### Density of states near the Fermi level, maximum atomic spin moment and work function across a set of films that contain iron

Below are the density of states near the Fermi level, maximum atomic spin moment and work function of 10 films that contain iron. All values come from calculations with LDA in SIESTA. Before these calculations, all structures were relaxed with PBE.

\begin{tabular}{lrrrrr}
\hline
crystal & crystal structure & film & DOS within 0.2 eV of the Fermi level (states/eV per atom) & max. spin moment of an atom (μB) & work function (eV) \\
\hline
Fe2CoPt(010) & Immm & 4.3 Å & 1.09 & 3.00 & 5.152 \\
FeHgPt2(110) & P4/mmm & 6.1 Å & 0.73 & 3.31 & 4.886 \\
MnFe2CoNi2(001) & P2/m & 6.1 Å & 0.89 & 3.14 & 4.884 \\
Fe2CoPd(110) & P4/mmm & 7.8 Å & 0.91 & 3.01 & 4.765 \\
MnFe6Co(010) & – & 8 Å, Mn at the surface & 1.12 & 3.27 & 4.755 \\
Fe2Si(10-10) & P-3m1 & 13.6 Å & 0.77 & 2.55 & 4.720 \\
Fe2As(100) & P4/nmm & 7.3 Å & 1.12 & 2.54 & 4.687 \\
Fe2NiNO(110) & I4mm & 5.9 Å & 0.99 & 3.38 & 4.579 \\
Nb5Mn3Fe2(010) & – & 11 Å, Fe at the surface & 1.10 & 1.41 & 4.206 \\
FeCo(100) & – & 8 Å, Fe at the surface & 1.16 & 3.02 & 4.138 \\
\hline
\end{tabular}

Across this set, the density of states near the Fermi level does not follow the maximum atomic spin moment in any clear way. At 3.38 μB, the maximum atomic spin moment of Fe2NiNO(110) is the largest in the set. That of Nb5Mn3Fe2(010), 1.41 μB, is the smallest. Although the maximum atomic spin moment of Fe2CoPd(110) (3.01 μB) is close to that of FeCo(100) (3.02 μB), the densities of states near the Fermi level are clearly apart, 0.91 states/eV per atom and 1.16 states/eV per atom.